## Point defects in crystals that contain yttrium compared by density of states near the Fermi level, substitution energy and change in volume per atom

For 6 point defects in crystals that contain yttrium, the density of states near the Fermi level, substitution energy and change in volume per atom below were calculated with r2SCAN+rVV10 in the unnamed plane-wave code.

```
crystal  crystal structure                      defect  DOS within 0.4 eV of the Fermi level (states/eV per atom)  substitution energy (eV)  change in volume (%)
Y4HfN5                I4/m   S-doped, cell of 30 atoms                                                       0.16                       0.9                 3.057
YC2                 I4/mmm  Si-doped, cell of 24 atoms                                                       0.25                       1.9                 2.459
Y3Pd4                  R-3  Au-doped, cell of 28 atoms                                                       0.52                       0.2                 0.562
YB4                 P4/mbm  Ca-doped, cell of 40 atoms                                                       0.12                       1.0                 0.268
YGa5Co              P4/mmm  Fe-doped, cell of 28 atoms                                                       0.31                       0.7                 0.180
Y3Ge5                P-62c  Lu-doped, cell of 32 atoms                                                       0.28                       0.4                −0.506
```

- The highest substitution energy belongs to Si-doped YC2, at 1.9 eV, and the lowest substitution energy to Au-doped Y3Pd4, at 0.2 eV.
- As a tendency, the substitution energy is lower where the density of states near the Fermi level is higher.
- An exception: Si-doped YC2 has a higher density of states near the Fermi level than S-doped Y4HfN5 (0.25 states/eV per atom against 0.16 states/eV per atom), and still its substitution energy of 1.9 eV is higher than that of S-doped Y4HfN5, 0.9 eV.

All defects are neutral. Their energies refer to atoms exchanged with the pure elements.